**Arsenic vacancies compared by maximum shift of a host atom and outward shift of the neighbours**

For this comparison I took 13 arsenic vacancies and calculated their maximum shift of a host atom and outward shift of the neighbours with r2SCAN, using the unnamed code.

| crystal | crystal structure | defect | max. shift of a host atom (Å) | mean outward shift of neighbours (Å) |
|---|---|---|---|---|
| Ga4Sb2AsP | Cm | As vacancy, cell of 31 atoms | 2.5 | -0.659 |
| LuAsO4 | I4_1/amd | As vacancy, cell of 47 atoms | 1.8 | -0.429 |
| GaInAs2 | P3m1 | As vacancy (site 3 of 6), cell of 47 atoms | 0.9 | -0.166 |
| In3SbAs2 | Pm | As vacancy (site 4 of 4), cell of 23 atoms | 0.7 | -0.165 |
| AlIn6As7 | Cm | As vacancy (site 5 of 7), cell of 27 atoms | 0.7 | -0.230 |
| Al3Ga4As7 | R3m | As vacancy (site 6 of 7), cell of 55 atoms | 0.5 | -0.206 |
| Zn2SiGeAs4 | I-4 | As vacancy, cell of 39 atoms | 0.4 | 0.013 |
| BaHfAs2 | R-3m | As vacancy, cell of 27 atoms | 0.3 | 0.289 |
| Al3SbAs2 | I-4m2 | As vacancy, cell of 53 atoms | 0.3 | -0.164 |
| AlAs | NiAs type | As vacancy, cell of 71 atoms | 0.2 | 0.242 |
| ScPd7As2 | I4/mmm | As vacancy, cell of 29 atoms | 0.1 | -0.048 |
| LaAs | rock salt | As vacancy, cell of 31 atoms | 0.1 | 0.083 |
| Sn4As3P | Pm-3m | As vacancy, cell of 31 atoms | 0.0 | 0.009 |

The outward shifts of the neighbours range from -0.659 Å for the As vacancy in Ga4Sb2AsP up to 0.289 Å for the As vacancy in BaHfAs2. I see a general tendency for the maximum shift of a host atom to be smaller when the outward shift of the neighbours is larger. It is a tendency, not a law. The tendency does not hold for the As vacancy in BaHfAs2 compared with the As vacancy in Sn4As3P. Although the outward shift of the neighbours of the As vacancy in BaHfAs2 is larger (0.289 Å against 0.009 Å), its maximum shift of a host atom, 0.3 Å, is larger than the 0.0 Å of the As vacancy in Sn4As3P. If I separate the 3 crystals that contain gallium from the others, their mean outward shift of the neighbours comes to -0.344 Å, compared with -0.040 Å.